Table lists 6 crystals that contain oxygen with effective hole mass and minimum direct gap, calculated with PBE in CP2K. Structures relaxed beforehand with LDA. Mean atomic mass: taken from the formula, not computed.

```
crystal	structure	mean atomic mass (u)	hole mass (mₑ)	minimum direct gap (eV)
Ti2SnPbO6	P4/mmm	52	0.381	1.22
ZrTiMn2O6	R3	34	2.865	1.37
La3ScO6	Cm	56	2.058	3.71
TaNbO5	Pmc2_1	51	4.589	2.71
HfTiSiGeO8	I-4m2	38	2.176	3.17
Ca2TaBiO6	I4/m	57	0.473	2.45
```

The largest effective hole mass belongs to TaNbO5 (4.589 mₑ) and the smallest to Ti2SnPbO6 (0.381 mₑ). Where the mean atomic mass is higher, the effective hole mass is mostly smaller. Counterexample: mean atomic mass of La3ScO6 is higher than that of Ti2SnPbO6 (56 u, 52 u), yet the effective hole mass of La3ScO6 is larger (2.058 mₑ, 0.381 mₑ).